The table below gives change in volume per atom and distance to the site's neighbours for 18 point defects in crystals that contain aluminium. All values were obtained from LDA calculations carried out in Quantum ESPRESSO 7.5.

```
crystal	crystal structure	defect	change in volume (%)	mean distance to neighbours (Å)
AlW3C2	P6_3/mmc	25% Ga	-0.22	2.89
TiAlWC	P-3m1	12.5% Zn	-0.21	2.88
Nb3Al2Mo3	Pmm2	25% Ge	-0.39	2.79
TiAl2	I4_1/amd	Zn-doped, cell of 24 atoms	-0.51	2.76
Al2In2As3P	Pm	25% Pb	2.55	2.75
NbAlRu2	P4/mmm	12.5% Ga	0.10	2.62
Al8Co3Ir5	Amm2	20% Pd	0.59	2.57
AlGa2SbAs2	P3m1	25% Zn	-1.20	2.53
AlCu3	Fm-3m	Ni-doped, cell of 32 atoms	-0.18	2.44
NbCrAlC	P6_3mc	Cl-doped, cell of 32 atoms	2.65	2.31
GaAl3N4	P3m1	S-doped, cell of 32 atoms	4.35	2.24
AlN	wurtzite	As-doped, cell of 36 atoms	4.75	2.24
Sc2AlN3	Cmcm	Ga-doped, cell of 24 atoms	0.78	2.18
Al3Ga3P4N2	Cm	16.7% Cd	1.05	2.18
Sc2AlInN4	P2/m	Mn-doped, −0.5% biaxial strain in the (001) plane, cell of 32 atoms	-1.15	2.06
Al2InAsN2	I-4m2	Zn-doped, cell of 30 atoms	-2.38	2.06
NbAlO4	Cmmm	N-doped, cell of 24 atoms	0.65	1.96
Al5Ga3N8	Cm	Ge-doped, cell of 32 atoms	1.15	1.95
```

For these crystals, knowing the change in volume per atom says little about the distance to the site's neighbours.